For 11 crystals that contain phosphorus, the band gaps listed here come from calculations with HSE03, carried out in VASP 6.6.1. The geometry of each crystal came from an earlier relaxation with PBEsol, a method other than the one used for the values here. The mean atomic mass listed in the table is not a result of the calculations. It follows directly from the chemical formula.

```
crystal      structure  band gap (eV)  mean atomic mass (u)
Al3AsPN           P3m1           0.00                 33.47
AlGa5PN5          P3m1           0.00                 39.72
Ga2SbP            P3m1           0.00                 73.05
K4Na4AsPCl2         Pm           0.44                 35.43
MgSc4P4O         P-43m           0.49                 34.40
In3As2P           P3m1           0.53                 87.55
RuP2              Pnnm           0.91                 54.34
Na3P             Fm-3m           1.18                 24.99
Al3GaAsP3         Amm2           1.77                 39.81
AlInP2            P3m1           2.01                 50.94
GaAlP2           P-4m2           2.12                 39.66
```

Knowing the band gap of a crystal here says little about its mean atomic mass, as the two do not follow each other in any clear way. Whether all of these crystals can be produced is a question such calculations leave open. Some of them are, for now, purely hypothetical.